For this exercise we take 9 crystals that contain cobalt and tabulate their Poisson's ratio, Fermi velocity and bulk modulus. Every value was calculated with PBEsol, using SIESTA.

```json
[
  {"crystal": "CoPdSeO (R3m)", "Poisson's ratio": 0.39, "mean Fermi velocity (×10⁵ m/s)": 1.75, "bulk modulus (GPa)": 142.8},
  {"crystal": "TiAlCoCu (P4mm)", "Poisson's ratio": 0.31, "mean Fermi velocity (×10⁵ m/s)": 3.03, "bulk modulus (GPa)": 164.2},
  {"crystal": "CoGe (CsCl type)", "Poisson's ratio": 0.41, "mean Fermi velocity (×10⁵ m/s)": 3.00, "bulk modulus (GPa)": 172.4},
  {"crystal": "TiCoCu2 (Pmmm)", "Poisson's ratio": 0.36, "mean Fermi velocity (×10⁵ m/s)": 3.24, "bulk modulus (GPa)": 180.3},
  {"crystal": "ZnCoSeO (P3m1)", "Poisson's ratio": 0.42, "mean Fermi velocity (×10⁵ m/s)": 1.82, "bulk modulus (GPa)": 85.8},
  {"crystal": "CoSi2 (fluorite)", "Poisson's ratio": 0.33, "mean Fermi velocity (×10⁵ m/s)": 7.54, "bulk modulus (GPa)": 187.9},
  {"crystal": "TiInFeCo (F-43m)", "Poisson's ratio": 0.29, "mean Fermi velocity (×10⁵ m/s)": 2.16, "bulk modulus (GPa)": 197.2},
  {"crystal": "TaCo2Rh (P4/mmm)", "Poisson's ratio": 0.27, "mean Fermi velocity (×10⁵ m/s)": 3.07, "bulk modulus (GPa)": 283.3},
  {"crystal": "Zr2CoCu (Pm)", "Poisson's ratio": 0.41, "mean Fermi velocity (×10⁵ m/s)": 2.24, "bulk modulus (GPa)": 147.7}
]
```

As a general tendency, where the bulk modulus is higher, the Poisson's ratio is lower. Compare TiCoCu2 with TiAlCoCu: TiCoCu2 has the higher bulk modulus, 180.3 GPa as against 164.2 GPa, and yet its Poisson's ratio (0.36) is higher than that of TiAlCoCu (0.31). The highest bulk modulus in the table belongs to TaCo2Rh, at 283.3 GPa, and the lowest to ZnCoSeO, at 85.8 GPa.